## The densities of crystals of two elements from calculation

The calculations used PBE as implemented in VASP. They were carried out for 18 crystals of two elements. The table gives the resulting densities. The mean atomic mass was taken from the formula. The calculations do not affect it.

| crystal | mean atomic mass (u) | density (g/cm³) |
|---|---|---|
| Si4Ge (R-3m) | 36.99 | 2.92 |
| Cs2B (P6_3/mmc) | 92.21 | 2.67 |
| CaO3 (Cu3Au type) | 22.02 | 3.14 |
| MgS (C2/m) | 28.18 | 1.95 |
| TaAs (WC type) | 127.94 | 12.03 |
| PtGe (Pmma) | 133.86 | 13.61 |
| AlSe4 (I4/mmm) | 68.57 | 4.69 |
| PrB (zinc blende) | 75.86 | 5.52 |
| Zr2B3 (P-6m2) | 42.98 | 5.42 |
| ZnSe (I-4m2) | 72.18 | 5.09 |
| Si4O (I-43m) | 25.67 | 2.76 |
| Sb2As (R3m) | 106.15 | 6.59 |
| Sn3O2 (R-3c) | 77.63 | 6.69 |
| Be2Br3 (P4/mbm) | 51.55 | 3.74 |
| GeSe (R3m) | 75.80 | 5.34 |
| Au2Sb (Pn-3m) | 171.90 | 7.96 |
| Si7B (Im-3m) | 25.93 | 3.17 |
| Zn4Se (P-43m) | 68.10 | 5.67 |

Crystals with a higher density mostly have a higher mean atomic mass as well. An exception appears with Zr2B3 and Cs2B. With 5.42 g/cm³, Zr2B3 has the higher density, while Cs2B has 2.67 g/cm³. The mean atomic mass of Zr2B3, 42.98 u, is lower than the 92.21 u of Cs2B. Despite heavier atoms, Cs2B has the lower density. This follows from its volume per atom of 57.3 Å³. The corresponding value for Zr2B3 is 13.2 Å³. The volume ratio exceeds the mass ratio. The 3 crystals that contain silicon have a mean density of 2.95 g/cm³. The others have a mean of 6.01 g/cm³.